Table of calculated density of states near the Fermi level and distance to the site's neighbours: germanium-doped crystals

For 9 germanium-doped crystals, the density of states near the Fermi level and distance to the site's neighbours were calculated with r2SCAN using the unnamed code, and the results are given in the table.

| crystal | crystal structure | defect | DOS within 0.4 eV of the Fermi level (states/eV per atom) | mean distance to neighbours (Å) |
|---|---|---|---|---|
| CoSi2 | fluorite | Ge-doped, cell of 24 atoms | 0.2 | 2.5214 |
| AlGa8Ni6 | R-3 | Ge-doped, cell of 30 atoms | 0.3 | 2.3909 |
| Al5Mo | R-3c | Ge-doped, cell of 36 atoms | 0.3 | 2.7889 |
| TaNbP2 | Cm | Ge-doped, cell of 36 atoms | 0.3 | 2.5887 |
| ZrTi3Si8 | Amm2 | Ge-doped, cell of 36 atoms | 0.3 | 2.6360 |
| NbAlRu2 | Heusler | Ge-doped, cell of 32 atoms | 0.3 | 2.6646 |
| TaAl5Rh4 | P4/mmm | Ge-doped, cell of 40 atoms | 0.3 | 2.5599 |
| ScInPdPt | F-43m | Ge-doped, cell of 32 atoms | 0.5 | 2.7393 |
| Ti10Ga6C | P-31m | Ge-doped, cell of 51 atoms | 0.8 | 2.8333 |

Values of the distance to the site's neighbours range from 2.3909 Å for Ge-doped AlGa8Ni6 to 2.8333 Å for Ge-doped Ti10Ga6C. Crystals with a larger distance to the site's neighbours tend to have a higher density of states near the Fermi level as well. The tendency does not hold for Ge-doped CoSi2 and Ge-doped AlGa8Ni6. With a distance to the site's neighbours of 2.5214 Å, Ge-doped CoSi2 exceeds Ge-doped AlGa8Ni6 (2.3909 Å), but its density of states near the Fermi level, 0.2 states/eV per atom, is lower than that of Ge-doped AlGa8Ni6, 0.3 states/eV per atom.